## Computed Poisson's ratio and formation energy of crystals of space group I4/mmm

Using GPAW 26.7.0 with PBE, I obtained Poisson's ratio and formation energy for 11 crystals of space group I4/mmm. These are listed in the table.

| crystal | Poisson's ratio | formation energy (eV/atom) |
|---|---|---|
| CrSi2 | 0.166 | -0.357 |
| TaAl3 | 0.190 | -0.318 |
| K5Ca2P3 | 0.239 | -0.534 |
| LiAl3 | 0.263 | -0.090 |
| Na2Li4CdCl8 | 0.284 | -1.683 |
| NbW2 | 0.304 | -0.067 |
| NbRe2 | 0.305 | -0.024 |
| Al2Co | 0.308 | -0.412 |
| NbMo2 | 0.312 | -0.113 |
| TiAl2 | 0.350 | -0.251 |
| Al2Pt | 0.362 | -0.701 |

I find the highest Poisson's ratio for Al2Pt (0.362) and the lowest for CrSi2 (0.166). In this table, knowing the formation energy of a crystal tells me little about its Poisson's ratio.